What follows is a table of outward shift of the neighbours and maximum shift of a host atom for 13 point defects in crystals that contain oxygen, all of it calculated with PET-OMat-S in UPET.

```
crystal      crystal structure                                             defect  mean outward shift of neighbours (Å)  max. shift of a host atom (Å)
Fe3PO7                     R3m                 P-on-Fe antisite, cell of 33 atoms                                  −0.3                          0.782
W3MoO12                     P4          O vacancy (site 3 of 6), cell of 31 atoms                                   0.4                          0.363
AlGa3O6                     Cm         Ga vacancy (site 1 of 3), cell of 29 atoms                                   0.2                          0.337
ZrHfO4                   P-4m2         O vacancy (next to 2 Zr), cell of 47 atoms                                  −0.1                          0.288
ZnAlGaO4                  Imma                       Al vacancy, cell of 27 atoms                                   0.2                          0.273
Li2TaNbO6                   R3  Nb-on-Li antisite (site 2 of 2), cell of 40 atoms                                   0.0                          0.224
Ta2O5                     C2/m          O vacancy (site 1 of 3), cell of 27 atoms                                   0.0                          0.176
Si3GeO8                     C2  Ge-on-Si antisite (site 2 of 2), cell of 24 atoms                                   0.1                          0.167
GaInO3                     R32                In-on-Ga antisite, cell of 40 atoms                                   0.1                          0.156
ZnO                  rock salt                       Zn vacancy, cell of 31 atoms                                   0.2                          0.154
MgGa3InCdO8                R3m                In-on-Ga antisite, cell of 28 atoms                                   0.1                          0.144
CrGaO3                     R3c                Ga-on-Cr antisite, cell of 40 atoms                                   0.0                          0.036
Mg6NiO8                  Fm-3m                Ni-on-Mg antisite, cell of 30 atoms                                   0.0                          0.011
```

In this table I find no clear connection between the maximum shift of a host atom and the outward shift of the neighbours. If I sort the table by maximum shift of a host atom, the P-on-Fe antisite in Fe3PO7 comes out on top at 0.782 Å and the Ni-on-Mg antisite in Mg6NiO8 at the bottom at 0.011 Å.